The table lists the Fermi velocity and density of states near the Fermi level of 8 crystals that contain antimony, calculated with r2SCAN in VASP. Structures come from an earlier relaxation with PBEsol. Unlike the other columns, the mean atomic mass is taken from the formula.

```
crystal          mean atomic mass (u)  mean Fermi velocity (×10⁵ m/s)  DOS within 0.2 eV of the Fermi level (states/eV per atom)
AuSbS2 (R3m)                    95.71                            4.35                                                      0.181
In2SbN (P3m1)                   91.35                            4.63                                                      0.353
CoCuSbAs (P3m1)                 79.79                            4.75                                                      0.614
BaSb2 (C2/m)                   126.95                            4.99                                                      0.434
NiSnSb2 (R3m)                  105.23                            5.89                                                      0.602
AlGaSbN (Pmm2)                  58.12                            8.11                                                      0.291
Au3Sb (Pmm2)                   178.17                            8.85                                                      0.298
AlSb (I4_1/amd)                 74.37                           11.46                                                      0.478
```

There is no clear link between density of states near the Fermi level and Fermi velocity here. At 0.614 states/eV per atom, the density of states near the Fermi level of CoCuSbAs is the highest in the table. At 0.181 states/eV per atom, that of AuSbS2 is the lowest.